# Calculated minimum direct gaps of crystals of space group C2/m

This table holds the minimum direct gaps for 14 crystals of space group C2/m. None of it is measured: the numbers were computed with r2SCAN, using VASP. No calculation is needed for the mean atomic mass: it follows from the chemical formula.

```
crystal,mean atomic mass (u),minimum direct gap (eV)
Ge6Te2SeS3,72,0.26
AgPSe2,74,0.30
BeSn2Pb3Te6,136,0.38
CsAg3S2,87,0.76
TaZn2N3,59,1.37
AlWO4,46,1.45
Zn3SiGe2N6,38,1.64
Sc4Al3N7,26,1.66
Sr2PtSeO6,55,2.60
ZrHfGe2O8,45,2.67
Ta2O5,63,3.76
Al2Ga2SnO8,34,3.76
Na2HfZnO4,44,3.98
Li3Al2GaO6,20,6.48
```

- On the whole, the mean atomic mass goes down as the minimum direct gap goes up. Expect some exceptions.
- Take Ta2O5 (minimum direct gap 3.76 eV, mean atomic mass 63 u) and Zn3SiGe2N6 (minimum direct gap 1.64 eV, mean atomic mass 38 u). The first has the larger minimum direct gap, but its mean atomic mass is higher, which goes against the trend.
- The minimum direct gap ranges from 0.26 eV for Ge6Te2SeS3 up to 6.48 eV for Li3Al2GaO6.
- Averaged over the 7 crystals that contain oxygen, the minimum direct gap is 3.53 eV, compared with 0.91 eV for the remaining ones.